### Zirconium vacancies: outward shift of the neighbours, defect formation energy and maximum shift of a host atom

This file covers 12 zirconium vacancies. Their outward shift of the neighbours, defect formation energy and maximum shift of a host atom are results of calculations with PBE in VASP, not measured values.

```
crystal     crystal structure                                                               defect  mean outward shift of neighbours (Å)  defect formation energy (eV)  max. shift of a host atom (Å)
ZrAs                rock salt                                         Zr vacancy, cell of 31 atoms                                -0.099                         1.561                          0.099
ZrHf                  WC type                                         Zr vacancy, cell of 35 atoms                                -0.020                         2.125                          0.043
ZrTiH2                   Pmmm                                         Zr vacancy, cell of 31 atoms                                -0.188                         2.278                          0.287
ZrTiPt2Si4                 Pm                                         Zr vacancy, cell of 31 atoms                                -0.158                         2.329                          0.551
ZrTiNbN3                 Imm2                                         Zr vacancy, cell of 29 atoms                                 0.027                         2.336                          0.192
ZrN                    I4/mmm  Zr vacancy, +3% biaxial strain in the (001) plane, cell of 31 atoms                                 0.089                         3.177                          0.116
Zr3TiN4                 Pm-3m                                         Zr vacancy, cell of 31 atoms                                 0.038                         3.384                          0.120
ZrAlB4                   Pmmm                                         Zr vacancy, cell of 23 atoms                                -0.025                         3.423                          0.058
ZrHfN2                  P-6m2                                         Zr vacancy, cell of 35 atoms                                 0.095                         3.745                          0.097
ZrO2                 fluorite                                         Zr vacancy, cell of 23 atoms                                 0.118                        15.726                          0.118
Ba2ZrSnO6               Fm-3m                                         Zr vacancy, cell of 39 atoms                                 0.103                        15.859                          0.156
ZrHfO4                   Pban                                         Zr vacancy, cell of 23 atoms                                 0.108                        15.928                          0.196
```

Crystals with a larger outward shift of the neighbours tend to have a higher defect formation energy as well, although the relation is not strict. One case that departs from this is the Zr vacancy in ZrAs, whose outward shift of the neighbours of -0.099 Å exceeds the -0.188 Å of the Zr vacancy in ZrTiH2, while its defect formation energy of 1.561 eV is lower than the 2.278 eV of the Zr vacancy in ZrTiH2. Averaged over the 3 crystals that contain oxygen, the outward shift of the neighbours is 0.110 Å, while the remaining crystals average -0.027 Å. Within the table, the outward shift of the neighbours is largest for the Zr vacancy in ZrO2, at 0.118 Å, and smallest for the Zr vacancy in ZrTiH2, at -0.188 Å.